The table gives the density of states near the Fermi level and change in volume per atom of 17 cadmium-doped crystals, all of which I computed at the r2SCAN level using the unnamed plane-wave code.

| crystal | crystal structure | defect | DOS within 0.4 eV of the Fermi level (states/eV per atom) | change in volume (%) |
|---|---|---|---|---|
| Ni4CuAuSn2 | R-3m | Cd-doped, cell of 32 atoms | 0.55 | -0.150 |
| GaMo2C | P6_3/mmc | Cd-doped, cell of 32 atoms | 0.54 | 0.989 |
| ScAl | R-3m | Cd-doped, +4.5% biaxial strain in the (111) plane, cell of 32 atoms | 0.53 | 0.308 |
| ZrAg5 | P4/mmm | Cd-doped, cell of 24 atoms | 0.49 | 0.644 |
| ScInPdPt | F-43m | Cd-doped, cell of 32 atoms | 0.46 | -0.151 |
| InRh | CsCl type | Cd-doped, cell of 32 atoms | 0.45 | -0.150 |
| Sc3InN | Pm-3m | Cd-doped, cell of 35 atoms | 0.43 | -0.036 |
| In2Ni3S2 | R-3m | Cd-doped, cell of 28 atoms | 0.41 | -0.052 |
| TiAlCu2 | Heusler | Cd-doped, cell of 32 atoms | 0.40 | 1.054 |
| MnAl12 | Im-3 | Cd-doped, cell of 26 atoms | 0.30 | 1.438 |
| AlPd | P2_13 | Cd-doped, cell of 32 atoms | 0.29 | 1.444 |
| InAg6Sn | P4/mmm | Cd-doped, cell of 32 atoms | 0.29 | -0.303 |
| NaAg2 | P6/mmm | Cd-doped, cell of 27 atoms | 0.26 | 0.811 |
| Bi | R-3m | Cd-doped, cell of 32 atoms | 0.25 | -0.553 |
| MnB2 | P6/mmm | Cd-doped, cell of 24 atoms | 0.22 | 7.513 |
| Li7Pb2 | Cmmm | Cd-doped, cell of 36 atoms | 0.19 | -0.336 |
| AlCu | C2/m | Cd-doped, cell of 30 atoms | 0.19 | 1.334 |

The change in volume per atom ranges from -0.553 % for Cd-doped Bi to 7.513 % for Cd-doped MnB2. The density of states near the Fermi level does not follow the change in volume per atom in any clear way here.